# Table of densities of states near the Fermi level for crystals of space group Pmm2 that contain nitrogen

Calculations with PBE in CP2K supplied the densities of states near the Fermi level shown below for 9 crystals of space group Pmm2 that contain nitrogen. The calculations start from structures relaxed beforehand with PBEsol. Unlike the other columns, the mean atomic mass comes from the formula rather than from the calculations.

```
crystal    mean atomic mass (u)  DOS within 0.2 eV of the Fermi level (states/eV per atom)
NbV3C2N2                     37                                                       0.71
ZrTiMo2N4                    48                                                       0.51
ZrHfMo2N4                    65                                                       0.59
VWCN                         65                                                       0.13
AlIn3SbN3                    67                                                       0.15
GaIn3SbN3                    72                                                       0.14
HfNb2WN4                     76                                                       0.20
NbWCN                        76                                                       0.12
TaWCN                        98                                                       0.08
```

Crystals with a higher density of states near the Fermi level tend to have a lower mean atomic mass, although the relation is not strict. One exception is HfNb2WN4: its density of states near the Fermi level of 0.20 states/eV per atom is higher than the 0.13 states/eV per atom of VWCN, but its mean atomic mass, 76 u, is higher than that of VWCN, 65 u.